We report the calculated band gap, surface energy and ionisation energy of 11 films that contain arsenic. All values come from r2SCAN runs in the unnamed code.

| crystal | crystal structure | film | band gap (eV) | surface energy (J/m²) | ionisation energy (eV) |
|---|---|---|---|---|---|
| Al2GaAsP2(010) | Imm2 | 9.8 Å | 1.195 | 0.9 | 5.7 |
| In2AgAsSe2(100) | I-4m2 | 4.3 Å | 0.569 | 0.4 | 4.8 |
| Cs4CdAsP(11-20) | R3m | 12.4 Å | 0.720 | 0.2 | 2.2 |
| SrCuAs(11-20) | P6_3/mmc | 4.2 Å | 1.084 | 0.9 | 3.5 |
| Si3As3N(0001) | P6_3/m | 3.8 Å | 2.431 | 0.1 | 6.0 |
| Ba2MgAs2(100) | Cmc2_1 | 4.5 Å | 1.325 | 0.6 | 2.5 |
| AlGa2SbAs2(11-20) | P3m1 | 4.1 Å | 1.813 | 0.5 | 5.5 |
| ZnInAsSe(11-20) | R3m | 12.5 Å | 1.406 | 0.5 | 5.5 |
| Sr2Au2AsP(11-20) | P-6m2 | 4.4 Å | 0.928 | 0.8 | 3.7 |
| Mn2As2O7(110) | C2/m | 10.4 Å | 1.560 | 0.5 | 5.7 |
| GaInSbAs(11-20) | R3m | 4.3 Å | 1.629 | 0.3 | 5.3 |

A larger band gap mostly goes with a higher ionisation energy. Compared with Al2GaAsP2(010), GaInSbAs(11-20) has a larger band gap, 1.629 eV against 1.195 eV, and nevertheless a lower ionisation energy, 5.3 eV against 5.7 eV.